Band gaps for a set of crystals of three elements

The table below lists the band gaps of 8 crystals of three elements, calculated with mBJ in VASP. Structural relaxation was done separately with PBE, and the relaxed structures were used as input. Unlike the other columns, the mean atomic mass is taken from the formula rather than from the calculations.

| crystal | structure | mean atomic mass (u) | band gap (eV) |
|---|---|---|---|
| Zn3SO2 | Imm2 | 43 | 2.32 |
| GaAlP2 | P-4m2 | 40 | 2.44 |
| CsAlH4 | Pnma | 27 | 7.08 |
| Mg2SeS | R3m | 40 | 4.06 |
| GeSnO3 | Cm | 48 | 0.15 |
| Zn2TeS | P6_3mc | 73 | 1.57 |
| ZnBe5O6 | P31m | 17 | 6.63 |
| In2AsP | R3m | 84 | 0.75 |

In terms of band gap, CsAlH4 comes out on top with 7.08 eV, and GeSnO3 at the bottom with 0.15 eV. A larger band gap mostly goes together with a lower mean atomic mass in this table. A counterexample is given by CsAlH4 and ZnBe5O6. Although CsAlH4 has the larger band gap (7.08 eV against 6.63 eV), a higher mean atomic mass is obtained for it (27 u against 17 u).